We ran PBEsol calculations in the unnamed code for 7 crystals that contain zirconium. The table shows the resulting elastic constant C12 and elastic constant C11.

| crystal | C12 (GPa) | C11 (GPa) |
|---|---|---|
| Ba2ZrTiSe6 (Fm-3m) | 41.18 | 116.89 |
| Ba2ZrTiS6 (Fm-3m) | 45.81 | 147.79 |
| Zr3CN2 (P-3m1) | 137.54 | 475.00 |
| ZrO2 (P4_2/nmc) | 224.08 | 370.98 |
| Li2ZrF6 (P-31m) | 30.27 | 97.76 |
| Sc2ZrN3 (P-3m1) | 112.57 | 463.33 |
| ZrMo3CN3 (P3m1) | 174.23 | 584.22 |

Of all crystals here, ZrO2 has the highest elastic constant C12 (224.08 GPa) and Li2ZrF6 the lowest elastic constant C12 (30.27 GPa). A higher elastic constant C11 tends to go with a higher elastic constant C12. Compare Zr3CN2 and ZrO2. Zr3CN2 has a higher elastic constant C11 (475.00 GPa, against 370.98 GPa for ZrO2), but a lower elastic constant C12 (137.54 GPa, against 224.08 GPa).